Table of mean nearest-neighbour distance and surface energy for films that contain calcium

Each of the 14 films that contain calcium in the table has its mean nearest-neighbour distance and surface energy from a calculation with PET-OMAD-S, run in UPET.

```
crystal            crystal structure    film  mean nearest-neighbour distance (Å)  surface energy (J/m²)
CaAg(100)                       Cmcm   6.1 Å                                 2.95                    0.7
CaBe2Ge2(110)                 P4/nmm   4.0 Å                                 2.38                    1.0
CaSi2(11-20)               CdI2 type  11.6 Å                                 2.59                    0.8
CaZn2Ge2(100)                 P4/nmm   4.2 Å                                 2.61                    0.8
CaFe2As2(101)                 I4/mmm   7.3 Å                                 2.37                    1.5
SrCaZn4P4(010)                  C2/m   4.0 Å                                 2.44                    0.8
CaTe(001)                  rock salt  18.9 Å                                 3.12                    0.3
CaZnCd(010)                     Ima2  16.0 Å                                 2.79                    0.8
CaMg2Bi2(11-20)                P-3m1   4.8 Å                                 2.93                    0.5
CaScTlN2(11-20)                  R3m   3.4 Å                                 2.08                    1.1
Ca2Ge2Te3Se3(010)                 Cm   9.6 Å                                 2.63                    0.3
CaAl2SiPb(11-20)                P3m1   6.5 Å                                 2.66                    0.7
SrCaO4(100)                     I422   4.9 Å                                 1.80                    1.0
CaMgSi(010)                     Pnma   6.6 Å                                 2.77                    1.0
```

As a rule, though not without exceptions, a larger mean nearest-neighbour distance goes with a lower surface energy in this table. The tendency does not hold for CaMgSi(010) and CaSi2(11-20). The mean nearest-neighbour distance of CaMgSi(010) is larger (2.77 Å against 2.59 Å), but its surface energy is higher (1.0 J/m² against 0.8 J/m²).